PBE+U calculations with VASP were performed for 10 crystals that contain iron, and the resulting formation energy, maximum atomic spin moment and band gap on the k-point mesh are given in the table. Gaps under 0.1 eV are given as zero.

| crystal | formation energy (eV/atom) | max. spin moment of an atom (μB) | gap on the k-point mesh (eV) |
|---|---|---|---|
| FeCo4SbO8 (C2/m) | −1.573 | 4.27 | 0.89 |
| Mn4Fe3PtO12 (P-1) | −1.677 | 4.66 | 1.11 |
| RbMgFeF6 (Imma) | −3.196 | 4.43 | 3.78 |
| NaFeSe2O8 (C2/m) | −1.428 | 4.33 | 1.97 |
| Gd2Fe17B3 (R-3m) | −0.073 | 7.06 | 0.00 |
| MnFe2AsO6 (R3) | −1.730 | 4.60 | 1.27 |
| MgFe4Ag3O8 (C2/m) | −1.327 | 4.26 | 0.39 |
| Na4FeAuO5 (Cmcm) | −1.543 | 4.20 | 1.97 |
| GdAl8Fe4 (I4/mmm) | −0.418 | 6.96 | 0.00 |
| BaMn2Fe2O8 (R-3) | −1.960 | 4.13 | 1.26 |

As a general tendency, crystals whose band gap on the k-point mesh is larger have a lower formation energy. An exception is provided by NaFeSe2O8 and Mn4Fe3PtO12: NaFeSe2O8 has the larger band gap on the k-point mesh (1.97 eV against 1.11 eV), yet its formation energy is higher (−1.428 eV/atom against −1.677 eV/atom). Na4FeAuO5 and BaMn2Fe2O8 do not follow the tendency either. With 1.97 eV against 1.26 eV, the band gap on the k-point mesh of Na4FeAuO5 is larger, but its formation energy is higher (−1.543 eV/atom against −1.960 eV/atom).